For 15 crystals that contain chlorine, the effective electron mass, effective hole mass and density given below were obtained from vdW-DF-cx calculations carried out in SIESTA 5.4.2.

| crystal | structure | electron mass (mₑ) | hole mass (mₑ) | density (g/cm³) |
|---|---|---|---|---|
| K2NaCl3 | I4/mmm | 0.46 | 1.9 | 1.994 |
| AlCl3 | C2/m | 1.09 | 1.5 | 2.469 |
| TiBN2Cl | I-4m2 | 1.58 | 0.8 | 3.388 |
| ZrTi3N4Cl4 | Cmm2 | 0.41 | 0.4 | 3.431 |
| TiZnCl2O2 | Pmm2 | 1.05 | 2.3 | 3.557 |
| AlCuAsCl | R3m | 0.20 | 0.4 | 3.794 |
| CsPbCl3 | cubic perovskite | 0.26 | 0.2 | 4.075 |
| Cs3RbCl4 | Im-3m | 0.43 | 1.3 | 4.085 |
| ZrPCl | P-4m2 | 0.22 | 1.0 | 4.115 |
| HfTi3N4Cl4 | Cmm2 | 0.42 | 0.3 | 4.147 |
| Cs5Br2Cl3 | Cmmm | 0.34 | 1.3 | 4.354 |
| ZrNCl | R-3m | 0.86 | 0.9 | 4.550 |
| YClO | P4/nmm | 0.57 | 1.0 | 4.707 |
| Cd4P6ICl | C2 | 0.31 | 0.5 | 4.894 |
| HfBN2Cl | I-4m2 | 1.22 | 1.0 | 6.259 |

Neither a rising nor a falling trend of the effective hole mass with the density can be identified in these data. The highest density in the table belongs to HfBN2Cl (6.259 g/cm³), the lowest density to K2NaCl3 (1.994 g/cm³). CsPbCl3 and Cs3RbCl4 have nearly the same density (4.075 g/cm³ and 4.085 g/cm³) but clearly different effective hole masses (0.2 mₑ and 1.3 mₑ).